### Values of mean nearest-neighbour distance and density for a set of crystals of space group P3m1

Here are 10 crystals of space group P3m1 with their mean nearest-neighbour distance and density, calculated with PBE+D3(BJ) using ABINIT. The average atomic mass column needs no calculation beyond the formula itself.

```
crystal,mean nearest-neighbour distance (Å),mean atomic mass (u),density (g/cm³)
Bi2TeSe,3.0172,156.13,8.3
Mg4I7Br,2.8461,88.79,4.5
In4TeSe2S,2.6797,97.11,5.4
In3SbAs2,2.6752,102.68,5.6
Ga3SbAs2,2.4879,80.13,5.4
Al3SbAs2,2.4859,58.76,3.9
Al4SeS3,2.3462,35.38,2.6
Zn2PCl,2.3403,49.30,3.7
HgSiCS,2.0694,68.19,7.2
SiPbN2,1.8890,65.82,7.3
```

- In terms of mean nearest-neighbour distance, the range runs from 1.8890 Å for SiPbN2 up to 3.0172 Å for Bi2TeSe.
- Broadly speaking, a crystal with a larger mean nearest-neighbour distance also has a higher mean atomic mass, but the pattern is not strict.
- Against this, Al4SeS3 has a larger mean nearest-neighbour distance than SiPbN2 (2.3462 Å against 1.8890 Å), while its mean atomic mass is lower: 35.38 u against 65.82 u.
- The series Al3SbAs2 2.4859 Å, Ga3SbAs2 2.4879 Å, In3SbAs2 2.6752 Å replaces one element by the next one down its group, and each step raises the mean nearest-neighbour distance.